**Maximum zone-centre phonon frequency without LO shift and basal-plane product of resistivity and mean free path of crystals of two elements**

For 14 crystals of two elements, the maximum zone-centre phonon frequency without LO shift and basal-plane product of resistivity and mean free path were calculated with PBEsol in the unnamed code, and the table gathers the results.

```
crystal,structure,"max. phonon at Γ, no LO shift (cm⁻¹)",basal-plane product of resistivity and mean free path (×10⁻¹⁶ Ω m²)
Na2Zn,I4/mcm,230.8,23.056
MgSb2,I4/mcm,268.6,16.586
LaSi2,I4_1/amd,419.2,12.277
InNi3,I4/mmm,260.9,10.989
Ta2B,CdI2 type,653.3,7.792
TiAg3,P4/mmm,224.8,7.763
W2Mo,I4/mmm,248.4,7.459
Nb2Mo3,R-3m,248.0,7.095
NbMo2,P4/mmm,260.9,7.073
AuRu,WC type,209.9,6.207
MoN,WC type,509.2,6.115
CuRu3,P-6m2,285.0,5.441
Cu2Ir,I4/mmm,243.9,5.319
PtRu3,P-6m2,287.7,5.032
```

There is no obvious trend linking basal-plane product of resistivity and mean free path to maximum zone-centre phonon frequency without LO shift among these crystals. The highest maximum zone-centre phonon frequency without LO shift in the table belongs to Ta2B, at 653.3 cm⁻¹, and the lowest maximum zone-centre phonon frequency without LO shift to AuRu, at 209.9 cm⁻¹. With basal-plane products of resistivity and mean free path of 6.207 ×10⁻¹⁶ Ω m² and 6.115 ×10⁻¹⁶ Ω m², AuRu and MoN are almost level in basal-plane product of resistivity and mean free path, but not in maximum zone-centre phonon frequency without LO shift, where they reach 209.9 cm⁻¹ and 509.2 cm⁻¹.